### Crystals that contain carbon compared by elastic constant C13 and volume per atom

For 10 crystals that contain carbon, the following table gives the elastic constant C13 and volume per atom as calculated with PET-OMat-S in UPET 0.3.1.

| crystal | C13 (GPa) | volume per atom (Å³) |
|---|---|---|
| CdSiTeC (R3m) | 13.4 | 22.8 |
| Ti4GaBiC2 (P-6m2) | 60.3 | 15.0 |
| Zr2TaC2 (P6_3/mmc) | 74.9 | 14.9 |
| Zr2VC (P6_3/mmc) | 78.3 | 16.3 |
| TiNbC (P3m1) | 84.8 | 13.8 |
| Ti2Fe4SnC (R-3m) | 93.3 | 12.2 |
| Ti3Ta3Al2C4 (P-3m1) | 102.5 | 13.2 |
| TaRuC2 (P4/mmm) | 154.7 | 10.7 |
| VW2CN2 (P3m1) | 176.0 | 10.0 |
| TaRuCN (P3m1) | 185.4 | 10.8 |

No crystal here goes above the volume per atom of CdSiTeC, which is 22.8 Å³, or below that of VW2CN2, which is 10.0 Å³. If you sort the crystals by volume per atom, the elastic constant C13 generally falls as you go, if not at every single step. Not every crystal fits, though. Zr2VC has a larger volume per atom than Ti4GaBiC2 (16.3 Å³ against 15.0 Å³), yet a higher elastic constant C13 (78.3 GPa against 60.3 GPa).

A calculation of this kind cannot tell us whether a crystal can be made, and some of the crystals listed here exist only on paper.